# Volume per atom and band gap for a set of crystals of space group I-4m2 that contain selenium

Set out below are the volume per atom and band gap of 19 crystals of space group I-4m2 that contain selenium. Every value was calculated with GPAW 26.7.0, using r2SCAN.

| crystal | volume per atom (Å³) | band gap (eV) |
|---|---|---|
| GeBi2Se4 | 27.588 | 0.00 |
| TlAuSe2 | 25.822 | 0.00 |
| TlAgSe2 | 25.107 | 0.00 |
| GeSb2Se4 | 25.999 | 0.00 |
| Ga2GeTe2Se2 | 24.579 | 0.00 |
| AgSbTeSe | 25.849 | 0.00 |
| Hg3Se2S | 28.614 | 0.00 |
| CdPbSeS | 24.944 | 0.28 |
| ZrHfSe4 | 26.779 | 0.32 |
| Ga2AgAsSe2 | 24.313 | 0.33 |
| Cd2HgTe2Se | 33.020 | 0.42 |
| Zn2HgTe2Se | 28.534 | 0.68 |
| Cd3Te2Se | 32.792 | 1.01 |
| Al2AgAsSe2 | 24.160 | 1.41 |
| ZnCd2SeS2 | 24.241 | 1.47 |
| Zn3Te2Se | 26.352 | 1.63 |
| Zn3Se2S | 21.462 | 2.10 |
| MgScSe2I | 29.685 | 2.24 |
| Zn3SeS2 | 20.416 | 2.36 |

For the other crystals the mean band gap is 0.43 eV, while for the 5 that contain zinc it is 1.65 eV. Knowing the band gap of a crystal in this set would tell one little about its volume per atom. Not all of these crystals need be obtainable in practice, and calculations of this sort cannot settle the matter. Some exist only on paper.